Values of mean nearest-neighbour distance and Young's modulus are given for 11 crystals that contain oxygen. They were obtained from SevenNet-l3i5 calculations run in SevenNet. Calculations of this kind do not show whether all of these crystals can be made. Some of them exist only on paper.

| crystal | mean nearest-neighbour distance (Å) | Young's modulus (GPa) |
|---|---|---|
| WMo2O9 (Cmmm) | 1.9260 | 232.51 |
| Ba3Ti2TaO9 (P4/mmm) | 2.1711 | 211.73 |
| NaAuO (P4/mmm) | 2.1885 | 68.38 |
| Sc2Ti2O7 (Fd-3m) | 1.9998 | 229.84 |
| YGa2InO6 (R3) | 2.0256 | 162.00 |
| TiSiPb2O6 (P4/mmm) | 2.0385 | 244.34 |
| Ba3ZrSn2O9 (P-3m1) | 2.2676 | 221.51 |
| YTiO3 (R3c) | 2.0661 | 132.31 |
| Sr4NbSbO8 (C2/m) | 2.1926 | 103.80 |
| CdCu2SiO4 (P-3m1) | 1.9141 | 51.83 |
| SrMgC2O6 (Pmc2_1) | 1.4975 | 62.40 |

The mean nearest-neighbour distance is largest for Ba3ZrSn2O9 and smallest for SrMgC2O6, at 2.2676 Å and 1.4975 Å respectively. The Young's modulus does not follow the mean nearest-neighbour distance in any consistent way here. Pair with matching mean nearest-neighbour distance but differing Young's modulus: Ba3Ti2TaO9 (2.1711 Å, 211.73 GPa) and NaAuO (2.1885 Å, 68.38 GPa).